Computed values of the Debye temperature, formation energy and Young's modulus are given for 17 crystals that contain scandium. We used MACE-MPA-0 within MACE 0.3.16.

| crystal | structure | elastic Debye temperature (K) | formation energy (eV/atom) | Young's modulus (GPa) |
|---|---|---|---|---|
| ScZrAg3Hg3 | Pm | 182.46 | -0.1389 | 64 |
| Ba2ScNbSe6 | Fm-3m | 183.78 | -1.4123 | 40 |
| Y2Sc2AlInAs6 | P2/m | 294.03 | -0.8749 | 86 |
| Sc2PBr3 | P4/mmm | 320.23 | -1.4040 | 79 |
| BaScAlB2O7 | R3 | 325.79 | -3.0575 | 49 |
| LiScPb2O6 | P-31m | 409.16 | -1.7255 | 155 |
| Sc2TaNbO8 | C222 | 438.54 | -3.2648 | 133 |
| La2YScO6 | P2_1/c | 461.41 | -3.6506 | 173 |
| ScVAl2 | Pmmm | 481.79 | -0.2476 | 132 |
| La2ScTiO6 | P4/mmm | 537.68 | -3.4274 | 224 |
| YSc2In2N5 | R-3m | 548.88 | -0.9863 | 235 |
| ScAl2InN4 | Pm | 562.57 | -1.0863 | 178 |
| Sc3S2N | Immm | 567.23 | -1.8331 | 170 |
| Sc5InN6 | P-6m2 | 567.98 | -1.5240 | 186 |
| ScInN2 | Pmm2 | 581.76 | -0.8214 | 261 |
| ScAlGaN3 | Imm2 | 705.05 | -1.0170 | 274 |
| ScNbC2 | P4/mmm | 759.28 | -0.5934 | 382 |

A higher Debye temperature usually goes with a higher Young's modulus in this set. The trend does not hold for Sc3S2N and La2ScTiO6. Sc3S2N has a Debye temperature of 567.23 K, which is higher than the 537.68 K of La2ScTiO6. Its Young's modulus of 170 GPa is still lower than the 224 GPa of La2ScTiO6.

The comparison of BaScAlB2O7 with Y2Sc2AlInAs6 gives another counterexample. For BaScAlB2O7, the Debye temperature is 325.79 K, and for Y2Sc2AlInAs6, it is 294.03 K. Despite the higher Debye temperature, BaScAlB2O7 has a Young's modulus of 49 GPa, which is lower than the 86 GPa of Y2Sc2AlInAs6. The Debye temperature spans from 182.46 K for ScZrAg3Hg3 to 759.28 K for ScNbC2. The 6 crystals that contain nitrogen have a mean Debye temperature of 588.91 K. The remaining crystals average 399.47 K.